**Density of states near the Fermi level, basal-plane product of resistivity and mean free path and volume per atom in crystals of space group P4/nmm, calculated values**

The table lists the density of states near the Fermi level, basal-plane product of resistivity and mean free path and volume per atom of 9 crystals of space group P4/nmm, calculated with r2SCAN in the unnamed code. Mean atomic masses come from the chemical formulas, not from the calculations.

| crystal | mean atomic mass (u) | DOS within 0.2 eV of the Fermi level (states/eV per atom) | basal-plane product of resistivity and mean free path (×10⁻¹⁶ Ω m²) | volume per atom (Å³) |
|---|---|---|---|---|
| TaWGe | 146 | 0.62 | 9.9 | 16.358 |
| MgAu | 111 | 0.34 | 9.1 | 18.381 |
| TaSiSb | 110 | 0.20 | 38.7 | 18.193 |
| TaSiAs | 95 | 0.23 | 34.5 | 16.087 |
| TaSiP | 80 | 0.22 | 32.5 | 15.082 |
| Cu2Ag | 78 | 0.29 | 8.7 | 14.024 |
| TiCuMo | 69 | 0.48 | 10.2 | 14.479 |
| Ti2Pd | 67 | 1.19 | 7.9 | 16.250 |
| NaCdSi | 54 | 0.39 | 13.6 | 22.983 |

Where the basal-plane product of resistivity and mean free path is larger, the density of states near the Fermi level is usually lower. Compared with Cu2Ag, TiCuMo has the larger basal-plane product of resistivity and mean free path (10.2 ×10⁻¹⁶ Ω m² against 8.7 ×10⁻¹⁶ Ω m²) and still the higher density of states near the Fermi level (0.48 states/eV per atom against 0.29 states/eV per atom).